# Calculated density, band gap and effective hole mass of crystals of space group Pmn2_1

The table lists the density, band gap and effective hole mass of 17 crystals of space group Pmn2_1, calculated with PBEsol in VASP.

| crystal | density (g/cm³) | band gap (eV) | hole mass (mₑ) |
|---|---|---|---|
| MoSnO5 | 5.0 | 0.7 | 2.915 |
| ScNbO4 | 4.9 | 2.6 | 2.341 |
| BaSrO4 | 4.2 | 2.5 | 2.250 |
| KLaC2O6 | 3.6 | 3.9 | 2.117 |
| CsPbBrCl2 | 4.8 | 3.0 | 1.691 |
| CsRbPb2Cl6 | 4.5 | 3.1 | 1.690 |
| NbBiO4 | 7.3 | 2.1 | 1.482 |
| Li3SbO4 | 3.8 | 2.7 | 1.165 |
| InBN2 | 6.5 | 1.1 | 0.559 |
| AlCd2AgS4 | 4.5 | 1.4 | 0.544 |
| AlInS2 | 4.0 | 1.7 | 0.484 |
| Zn2GaAgS4 | 4.5 | 1.6 | 0.438 |
| GaCd2AgS4 | 4.8 | 1.0 | 0.371 |
| InCd2AgS4 | 4.9 | 0.7 | 0.282 |
| Zn3TeN4 | 6.3 | 0.4 | 0.201 |
| Si3Ge | 3.2 | 0.4 | 0.186 |
| GaAlSb2 | 4.9 | 0.7 | 0.099 |

Among these crystals, the effective hole mass of MoSnO5 is largest, at 2.915 mₑ. That of GaAlSb2 is smallest, at 0.099 mₑ. Crystals with a larger effective hole mass tend to have a larger band gap as well.

MoSnO5 departs from this trend: its effective hole mass of 2.915 mₑ exceeds the 1.165 mₑ of Li3SbO4, yet its band gap of 0.7 eV is smaller than the 2.7 eV of Li3SbO4. The mean effective hole mass is 2.045 mₑ among the 6 crystals that contain oxygen and 0.595 mₑ among the others.